This table gives calculated lattice parameter a, density of states near the Fermi level and Fermi velocity for 11 crystals of the Cu3Au type. The calculations used PBEsol and were run in VASP 6.6.1.

| crystal | a (Å) | DOS within 0.2 eV of the Fermi level (states/eV per atom) | mean Fermi velocity (×10⁵ m/s) |
|---|---|---|---|
| AlNi3 | 3.5189 | 0.904 | 2.379 |
| VRu3 | 3.7578 | 1.160 | 4.460 |
| CoPd3 | 3.7984 | 1.558 | 2.555 |
| AlPt3 | 3.8726 | 0.656 | 3.856 |
| AlAu3 | 4.0391 | 0.323 | 10.842 |
| PrPt3 | 4.1023 | 2.166 | 1.081 |
| LuGa3 | 4.1442 | 0.390 | 7.902 |
| Mg3Pd | 4.1579 | 0.323 | 9.935 |
| ErAl3 | 4.1876 | 2.218 | 1.240 |
| In3Ni | 4.2773 | 0.490 | 8.614 |
| YTl3 | 4.6776 | 0.464 | 7.340 |

On the whole, the Fermi velocity drops as the density of states near the Fermi level rises, though not in every case. The tendency does not hold for VRu3 and AlNi3. With 1.160 states/eV per atom, VRu3 has a higher density of states near the Fermi level than AlNi3 (0.904 states/eV per atom), while its Fermi velocity, 4.460 ×10⁵ m/s, is higher than that of AlNi3 (2.379 ×10⁵ m/s).